Tabulated longitudinal speed of sound and density for crystals that contain cobalt

In the table that follows, 11 crystals that contain cobalt are listed together with their longitudinal speed of sound and density, as calculated with SevenNet-l3i5 in SevenNet.

| crystal | structure | longitudinal speed of sound (km/s) | density (g/cm³) |
|---|---|---|---|
| CoNi2Pt3 | C2/m | 4.54 | 15.52 |
| TaCo2Ir | P4/mmm | 4.64 | 15.38 |
| Hf2MnCo | I4mm | 4.03 | 12.46 |
| AlCoCuIr | P3m1 | 5.05 | 10.89 |
| CoNiPt2Si4 | Pm | 5.01 | 9.47 |
| MnCo3 | P4/mmm | 8.09 | 9.45 |
| VCo2PtSi2 | P2_1/m | 5.48 | 9.45 |
| Co3Ni5 | P2/m | 6.23 | 9.08 |
| Co2Cu | I4/mmm | 5.66 | 8.81 |
| AlCoAg | R3m | 5.07 | 7.18 |
| TiV3Co2Pd2Si4 | Pm | 6.30 | 6.72 |

The highest longitudinal speed of sound in the table is found for MnCo3 (8.09 km/s), and the lowest longitudinal speed of sound for Hf2MnCo (4.03 km/s). In general, a higher longitudinal speed of sound is accompanied by a lower density, although the relation is not strict. Comparison of MnCo3 with AlCoAg shows a departure from this pattern. The longitudinal speed of sound of MnCo3 is higher (8.09 km/s compared with 5.07 km/s), whereas its density is higher (9.45 g/cm³ compared with 7.18 g/cm³). For AlCoCuIr and AlCoAg the longitudinal speed of sound is practically the same, 5.05 km/s against 5.07 km/s. The density, however, is 10.89 g/cm³ in the one case and 7.18 g/cm³ in the other.